We calculate the densities of states near the Fermi level of 8 crystals that contain boron with PBEsol in SIESTA, and the table below gives the results. The crystal structures come from an earlier relaxation with r2SCAN. The column of mean atomic masses needs no calculation, since the formula fixes it.

```json
[
  {"crystal": "YB6", "structure": "Pm-3m", "DOS within 0.2 eV of the Fermi level (states/eV per atom)": 0.121, "mean atomic mass (u)": 22},
  {"crystal": "AlB3AsN3", "structure": "Cm", "DOS within 0.2 eV of the Fermi level (states/eV per atom)": 0.120, "mean atomic mass (u)": 22},
  {"crystal": "B2AsN", "structure": "R3m", "DOS within 0.2 eV of the Fermi level (states/eV per atom)": 0.051, "mean atomic mass (u)": 28},
  {"crystal": "MoB", "structure": "I4_1/amd", "DOS within 0.2 eV of the Fermi level (states/eV per atom)": 0.332, "mean atomic mass (u)": 53},
  {"crystal": "LaCo2B2", "structure": "I4/mmm", "DOS within 0.2 eV of the Fermi level (states/eV per atom)": 0.450, "mean atomic mass (u)": 56},
  {"crystal": "PdB", "structure": "Pnma", "DOS within 0.2 eV of the Fermi level (states/eV per atom)": 0.359, "mean atomic mass (u)": 59},
  {"crystal": "InPd6BBi", "structure": "P-6", "DOS within 0.2 eV of the Fermi level (states/eV per atom)": 0.333, "mean atomic mass (u)": 108},
  {"crystal": "TlPd6BBi", "structure": "P-6", "DOS within 0.2 eV of the Fermi level (states/eV per atom)": 0.356, "mean atomic mass (u)": 118}
]
```

Crystals with a higher mean atomic mass mostly have a higher density of states near the Fermi level as well. The tendency does not hold for InPd6BBi and LaCo2B2. Although InPd6BBi has the higher mean atomic mass of the two, 108 u against 56 u, its density of states near the Fermi level of 0.333 states/eV per atom is lower than the 0.450 states/eV per atom of LaCo2B2. Averaged over the 3 crystals that contain palladium, the density of states near the Fermi level is 0.349 states/eV per atom, against 0.215 states/eV per atom for the remaining crystals.